### Results for crystals of space group R-3m: net spin moment per atom, degree of spin polarisation near the Fermi level and Fermi velocity

The table lists the net spin moment per atom, degree of spin polarisation near the Fermi level and Fermi velocity of 7 crystals of space group R-3m, calculated with PBE in FLEUR MaX-R8.1. The geometries come from an earlier relaxation with PBEsol.

```json
[
  {"crystal": "NiRh", "net moment per atom (μB)": 0.510, "degree of spin polarisation (%)": 20.9, "mean Fermi velocity (×10⁵ m/s)": 3.212},
  {"crystal": "LaSm", "net moment per atom (μB)": 3.215, "degree of spin polarisation (%)": 67.2, "mean Fermi velocity (×10⁵ m/s)": 1.176},
  {"crystal": "Fe2TeO", "net moment per atom (μB)": 1.542, "degree of spin polarisation (%)": 48.5, "mean Fermi velocity (×10⁵ m/s)": 2.781},
  {"crystal": "Co2RhIr", "net moment per atom (μB)": 0.883, "degree of spin polarisation (%)": 12.7, "mean Fermi velocity (×10⁵ m/s)": 3.561},
  {"crystal": "MnNi2Pt", "net moment per atom (μB)": 1.063, "degree of spin polarisation (%)": 4.8, "mean Fermi velocity (×10⁵ m/s)": 2.482},
  {"crystal": "NiCu2Ag", "net moment per atom (μB)": 0.030, "degree of spin polarisation (%)": 10.6, "mean Fermi velocity (×10⁵ m/s)": 5.436},
  {"crystal": "FeCoNi2", "net moment per atom (μB)": 1.344, "degree of spin polarisation (%)": 62.4, "mean Fermi velocity (×10⁵ m/s)": 3.086}
]
```

The degree of spin polarisation near the Fermi level ranges from 4.8 % for MnNi2Pt to 67.2 % for LaSm. A higher degree of spin polarisation near the Fermi level is, for the most part, accompanied by a larger net spin moment per atom. NiRh and MnNi2Pt go against this tendency: NiRh has the higher degree of spin polarisation near the Fermi level of the two (20.9 % against 4.8 %), yet its net spin moment per atom, 0.510 μB, is smaller than that of MnNi2Pt, 1.063 μB.